The table lists the shear modulus, bulk modulus and Poisson's ratio of 16 crystals that contain tin, calculated with PET-MAD-S 1.6 in UPET 0.3.1. Mean atomic mass is derived from the formula, not from the calculations.

```
crystal                mean atomic mass (u)  shear modulus (GPa)  bulk modulus (GPa)  Poisson's ratio
Ge2SnTe2Se (P-3m1)                     99.7                28.81                  47            0.244
SnF2 (fluorite)                        52.2                21.64                  82            0.379
ZrTiSn2 (Pmn2_1)                       94.1                48.55                  97            0.285
KSn3P3 (Pnma)                          69.7                14.12                  20            0.218
Nb2GeSn (P-6m2)                        94.3                57.64                 144            0.323
SnS (rock salt)                        75.4                28.00                  56            0.286
Cd4Ge3SnAs8 (C2)                       86.6                27.49                  59            0.298
HfSn5C6 (P31m)                         70.3                75.26                 136            0.267
Sn4TeSe2S5 (Cm)                        76.7                23.63                  42            0.270
Zn2Sn (antifluorite)                   83.2                10.40                  59            0.416
SiSn (rock salt)                       73.4                22.70                  60            0.331
SnNF (half-Heusler)                    50.6                62.65                 166            0.333
Sc3SnC (Pm-3m)                         53.1                75.30                  95            0.186
Ge3Sn (P-4m2)                          84.1                28.72                  54            0.275
Ag2SnSeS2 (Cmc2_1)                     79.6                 9.09                  46            0.408
ScAuSn (half-Heusler)                 120.2                43.89                  93            0.297
```

Sorting by shear modulus shows a tendency: a higher shear modulus is usually paired with a higher bulk modulus. Compare Ge2SnTe2Se and SnF2. The shear modulus is 28.81 GPa for Ge2SnTe2Se and 21.64 GPa for SnF2, and the bulk modulus is 47 GPa for Ge2SnTe2Se and 82 GPa for SnF2. The crystal with the higher shear modulus thus has the lower bulk modulus, against the tendency. Another deviation occurs between Sn4TeSe2S5 and Zn2Sn. The shear modulus is higher for Sn4TeSe2S5 (23.63 GPa) than for Zn2Sn (10.40 GPa), whereas the bulk modulus is lower for Sn4TeSe2S5 (42 GPa) than for Zn2Sn (59 GPa). The 3 crystals that contain selenium have a mean bulk modulus of 45 GPa. The others average 86 GPa. Of all entries, SnNF has the highest bulk modulus (166 GPa). The lowest belongs to KSn3P3 (20 GPa).